## Results for crystals of three elements: band gap and volume per atom

This table covers 11 crystals of three elements. Their band gap and volume per atom come from r2SCAN calculations run in VASP. Of the quantities shown, the mean atomic mass is the one set by the formula alone.

```
crystal   structure  band gap (eV)  mean atomic mass (u)  volume per atom (Å³)
KH3F4          R-3c           8.52                 14.76                 11.32
Ga2PN          R-3m           0.00                 46.11                 12.94
Y3AlN4           Pm           2.22                 43.72                 15.67
Ga4P3N        I-42m           1.23                 48.23                 17.63
Sc4ZrF2       P-3m1           0.00                 44.15                 20.88
GaAl3As4       Pmm2           1.80                 56.29                 22.86
GaIn3P4        Amm2           0.96                 67.26                 24.34
Na2GaCd    P6_3/mmc           0.00                 57.03                 24.82
GaIn3As4      P-4m2           0.16                 89.23                 26.99
ZnGeSb2        P3m1           0.00                 95.38                 28.68
Al2BiSb       P-4m2           0.99                 96.18                 30.79
```

Where the mean atomic mass is higher, the volume per atom is usually larger too. The tendency fails for Ga2PN and Y3AlN4. Although Ga2PN has the higher mean atomic mass, 46.11 u against 43.72 u, its volume per atom of 12.94 Å³ is smaller than the 15.67 Å³ of Y3AlN4. Of the crystals listed, 3 contain nitrogen. Their mean volume per atom is 15.41 Å³, while that of the others is 23.84 Å³. The largest volume per atom in the table belongs to Al2BiSb, at 30.79 Å³, and the smallest to KH3F4, at 11.32 Å³.